# Work function and mean nearest-neighbour distance for a set of films that contain lead

The table below lists the calculated work function and mean nearest-neighbour distance of 15 films that contain lead. All values were obtained with PBE in CP2K 2026.2.

<table>
<tr><th>crystal</th><th>crystal structure</th><th>film</th><th>work function (eV)</th><th>mean nearest-neighbour distance (Å)</th></tr>
<tr><td>Ni2PbSb3(100)</td><td>–</td><td>10 Å, Pb at the surface</td><td>3.94</td><td>2.5323</td></tr>
<tr><td>Zn2Pb3S5(001)</td><td>–</td><td>15 Å, Zn at the surface</td><td>5.37</td><td>2.6444</td></tr>
<tr><td>Pb6SeS5(100)</td><td>C2/m</td><td>6.4 Å</td><td>4.09</td><td>2.7114</td></tr>
<tr><td>Y3Ga4Pb2(11-20)</td><td>–</td><td>13 Å, Pb at the surface</td><td>3.95</td><td>2.7658</td></tr>
<tr><td>CdPtPb(100)</td><td>P4/nmm</td><td>7.1 Å</td><td>3.98</td><td>2.7974</td></tr>
<tr><td>Cd2Pb3S5(001)</td><td>–</td><td>15 Å, Cd at the surface</td><td>4.80</td><td>2.8087</td></tr>
<tr><td>ScPb2Se3(001)</td><td>–</td><td>8 Å, Pb at the surface</td><td>2.93</td><td>2.8157</td></tr>
<tr><td>GePb(110)</td><td>zinc blende</td><td>6.8 Å</td><td>4.59</td><td>2.8173</td></tr>
<tr><td>PdSn2Pb2(100)</td><td>P2/c</td><td>6.0 Å</td><td>3.99</td><td>2.8608</td></tr>
<tr><td>Ti6HgSn3Pb2(110)</td><td>–</td><td>7 Å, Pb at the surface</td><td>4.09</td><td>2.8744</td></tr>
<tr><td>PbS(110)</td><td>rock salt</td><td>10.6 Å</td><td>4.25</td><td>2.8938</td></tr>
<tr><td>SnPbSe2(11-20)</td><td>R-3m</td><td>6.5 Å</td><td>4.29</td><td>2.9677</td></tr>
<tr><td>SnPb2Bi3(100)</td><td>–</td><td>9 Å, Pb at the surface</td><td>4.06</td><td>3.1399</td></tr>
<tr><td>PbBi(010)</td><td>–</td><td>13 Å, Pb at the surface</td><td>3.88</td><td>3.2412</td></tr>
<tr><td>NaTl3Pb2(110)</td><td>–</td><td>8 Å, Pb at the surface</td><td>3.69</td><td>3.3222</td></tr>
</table>

Comparing the mean nearest-neighbour distance with the work function across the table reveals no consistent pattern.